**Values of surface energy and mean nearest-neighbour distance for a set of films that contain selenium**

Here we have 16 films that contain selenium. For each one the table gives the surface energy and mean nearest-neighbour distance. These are calculated values, from SevenNet-0 runs in SevenNet.

| crystal | crystal structure | film | surface energy (J/m²) | mean nearest-neighbour distance (Å) |
|---|---|---|---|---|
| MgHgTeSe(11-20) | R3m | 6.7 Å | 0.24 | 2.677 |
| Sb4Te3Se3(110) | C2/m | 3.5 Å | 0.26 | 2.652 |
| Sn2SeS(100) | Pmn2_1 | 6.2 Å | 0.31 | 2.594 |
| ZnCdSe2(010) | Cm | 6.2 Å | 0.26 | 2.495 |
| Pb5Te3Se2(010) | C2/m | 12.6 Å | 0.12 | 3.029 |
| Sc2SeSO(11-20) | P6_3mc | 5.3 Å | 0.72 | 2.266 |
| TiSe(001) | Pnma | 12.3 Å | 0.67 | 2.540 |
| TaPbSe2(11-20) | P-6m2 | 3.5 Å | 0.71 | 2.674 |
| NaBiSeS(11-20) | R3m | 6.2 Å | 0.47 | 2.698 |
| KIn2AgSe2(11-20) | P-3m1 | 6.1 Å | 0.27 | 2.822 |
| SnPbSe2(100) | P4/nmm | 8.7 Å | 0.18 | 2.833 |
| Ni2SeS(11-20) | P-6m2 | 5.4 Å | 0.17 | 2.222 |
| NiSe(11-20) | R3m | 19.7 Å | 0.27 | 2.355 |
| Zn3Hg2Se5(100) | Imm2 | 8.2 Å | 0.21 | 2.487 |
| NaCrSe2(11-20) | R-3m | 5.6 Å | 0.56 | 2.596 |
| NaGdSeS(11-20) | R3m | 4.1 Å | 0.60 | 2.667 |

In this set, Sc2SeSO(11-20) has the highest surface energy: 0.72 J/m². Pb5Te3Se2(010) lies at the other end, with 0.12 J/m². Now compare surface energy and mean nearest-neighbour distance. In this table there is no clear relation between them. Split the table in two. The 3 crystals that contain tellurium have a mean surface energy of 0.21 J/m². The others have a mean of 0.42 J/m².